Point defects in crystals that contain nitrogen: substitution energy and maximum gap near the Fermi level

Below are calculated values of substitution energy and maximum gap near the Fermi level for 10 point defects in crystals that contain nitrogen. The calculations used PBE in VASP 6.6.1.

| crystal | crystal structure | defect | substitution energy (eV) | max. gap near the Fermi level (eV) |
|---|---|---|---|---|
| AlBN2 | P3m1 | Ge-doped, cell of 36 atoms | 5.117 | 3.26 |
| Li16Nb2N8O | R-3 | C-doped, cell of 27 atoms | 4.028 | 2.75 |
| SiGe3N4O2 | P1 | S-doped, cell of 30 atoms | 2.806 | 1.99 |
| ScAlN2 | Cm | Si-doped, cell of 36 atoms | 1.020 | 1.95 |
| YAl3N4 | C2/m | Cd-doped, cell of 32 atoms | 4.530 | 1.93 |
| Al2GaInN4 | P-42m | Sn-doped, cell of 32 atoms | 1.201 | 1.61 |
| Na3WN3 | Cc | Ca-doped, cell of 28 atoms | −1.037 | 1.53 |
| ScAlInN3 | P3m1 | C-doped, cell of 48 atoms | 3.770 | 0.68 |
| GaInN2 | P3m1 | Sc-doped, cell of 36 atoms | −3.534 | 0.55 |
| TaNbN2 | Imm2 | Ti-doped, cell of 36 atoms | −0.621 | 0.40 |

Ge-doped AlBN2 has the largest maximum gap near the Fermi level in the table, at 3.26 eV. Ti-doped TaNbN2 has the smallest, at 0.40 eV. Where the maximum gap near the Fermi level is larger, the substitution energy is mostly higher too. Compare Si-doped ScAlN2 with C-doped ScAlInN3. The maximum gap near the Fermi level of Si-doped ScAlN2 is larger, at 1.95 eV versus 0.68 eV. Its substitution energy, at 1.020 eV versus 3.770 eV, is lower all the same. The 3 crystals that contain indium have a mean maximum gap near the Fermi level of 0.95 eV. The others have a mean of 1.97 eV. Only neutral defects are considered. Their energies assume exchange of atoms with the pure elements.